### Germanium-doped crystals: maximum gap near the Fermi level, substitution energy and distance to the site's neighbours

The table below lists the maximum gap near the Fermi level, substitution energy and distance to the site's neighbours of 7 germanium-doped crystals, all of which I calculated with PBE in VASP.

```
crystal	crystal structure	defect	max. gap near the Fermi level (eV)	substitution energy (eV)	mean distance to neighbours (Å)
NaMgAs	P4/nmm	Ge-doped, cell of 24 atoms	0.583	1.825	3.000
Al7As4P3	C2	Ge-doped, cell of 28 atoms	1.327	1.906	2.516
Na3PSe4	P-42_1c	Ge-doped, cell of 32 atoms	1.185	0.288	2.387
B2SbAs	R3m	Ge-doped, cell of 28 atoms	0.733	-0.219	2.103
ScAlN2	R-3m	Ge-doped, cell of 28 atoms	0.882	3.807	2.083
AlInCu2O4	C2/m	Ge-doped, cell of 32 atoms	0.381	4.515	2.001
Al2O3	R3m	Ge-doped, cell of 35 atoms	2.615	6.433	1.952
```

The substitution energy ranges from -0.219 eV for Ge-doped B2SbAs to 6.433 eV for Ge-doped Al2O3. Where one crystal has a higher substitution energy than another, its distance to the site's neighbours is usually smaller.

The distance to the site's neighbours of Ge-doped NaMgAs is larger than that of Ge-doped B2SbAs (3.000 Å against 2.103 Å), even though Ge-doped NaMgAs has the higher substitution energy (1.825 eV against -0.219 eV). A mean substitution energy of 4.165 eV for the 4 crystals that contain aluminium stands against a mean of 0.631 eV for all others.

Each defect is neutral, and its energy is given for exchange of atoms with the pure elements.